The table below lists the mean nearest-neighbour distance and electron affinity of 7 films with (11-20) faces that contain bromine, all calculated with PBE in VASP.

```
crystal             crystal structure    film  mean nearest-neighbour distance (Å)  electron affinity (eV)
CsKBr2(11-20)                    R-3m   5.0 Å                               3.2439                     1.6
K5BrCl4(11-20)                   R-3m   6.8 Å                               3.1496                     1.6
BaYbPBr(11-20)                    R3m   4.4 Å                               2.8264                     2.1
Li4BrCl3(11-20)                  R-3m   5.6 Å                               2.4989                     1.9
Mg2PBr(11-20)                     R3m  12.7 Å                               2.4816                     4.1
Cu3Ag2BrCl4(11-20)                R3m   3.9 Å                               2.3362                     3.8
Co2PBr(11-20)                   P-6m2   4.9 Å                               2.1910                     5.2
```

No crystal in the table has a mean nearest-neighbour distance above that of CsKBr2(11-20) (3.2439 Å) or below that of Co2PBr(11-20) (2.1910 Å). Where the mean nearest-neighbour distance is larger, the electron affinity is usually smaller. Take BaYbPBr(11-20) (mean nearest-neighbour distance 2.8264 Å, electron affinity 2.1 eV) and Li4BrCl3(11-20) (mean nearest-neighbour distance 2.4989 Å, electron affinity 1.9 eV). The first has the larger mean nearest-neighbour distance, but its electron affinity is larger, which goes against the trend.